In this section we turn to 17 crystals of two elements, whose density of states near the Fermi level, formation energy and maximum zone-centre phonon frequency without LO shift were calculated with PBE using VASP 6.6.1 and are set out in the table below. The mean atomic mass is listed alongside the calculated values, although it follows simply from the composition given by the formula.

| crystal | DOS within 0.2 eV of the Fermi level (states/eV per atom) | formation energy (eV/atom) | mean atomic mass (u) | max. phonon at Γ, no LO shift (cm⁻¹) |
|---|---|---|---|---|
| NiPd (WC type) | 2.04 | 0.09 | 82.6 | 240.6 |
| PrHg2 (P6/mmm) | 1.91 | −0.51 | 180.7 | 114.1 |
| Pd3Ir (Cu3Au type) | 1.48 | 0.14 | 127.9 | 217.2 |
| NiRu3 (P-6m2) | 1.01 | 0.06 | 90.5 | 268.0 |
| NaTl2 (P6/mmm) | 0.60 | −0.07 | 143.9 | 106.0 |
| LaBi3 (Cu3Au type) | 0.58 | −0.56 | 191.5 | 93.0 |
| VO2 (P4_2/mnm) | 0.51 | −2.37 | 27.6 | 665.7 |
| InPd (CsCl type) | 0.39 | −0.48 | 110.6 | 131.8 |
| AgAs2 (I4/mcm) | 0.38 | 0.27 | 85.9 | 226.5 |
| Mg3Ir (P6_3/mmc) | 0.37 | −0.32 | 66.3 | 367.5 |
| TaC (P6_3mc) | 0.36 | −0.10 | 96.5 | 644.9 |
| AlCu (CsCl type) | 0.35 | −0.15 | 45.3 | 240.1 |
| Al3Pt (P4/mmm) | 0.33 | −0.46 | 69.0 | 296.1 |
| Na2Au (I4/mcm) | 0.31 | −0.28 | 81.0 | 171.6 |
| GePb7 (P-43m) | 0.30 | 0.26 | 190.4 | 152.9 |
| Ga3Sn (Cm) | 0.29 | 0.04 | 82.0 | 211.0 |
| TaSi2 (Fddd) | 0.28 | −0.44 | 79.0 | 416.4 |

A tendency can be seen between the two properties, in that a higher maximum zone-centre phonon frequency without LO shift usually comes with a lower mean atomic mass. A departure from this tendency is seen for TaC and AlCu. Of the two, TaC has the higher maximum zone-centre phonon frequency without LO shift, 644.9 cm⁻¹ compared with 240.1 cm⁻¹, whereas its mean atomic mass, 96.5 u, is higher than the 45.3 u of AlCu. NiRu3 and Na2Au form another such case. The maximum zone-centre phonon frequency without LO shift of NiRu3 (268.0 cm⁻¹) is higher than that of Na2Au (171.6 cm⁻¹), and still the mean atomic mass of NiRu3 is higher, at 90.5 u compared with 81.0 u. The maximum zone-centre phonon frequencies without LO shift range from 93.0 cm⁻¹ for LaBi3 up to 665.7 cm⁻¹ for VO2.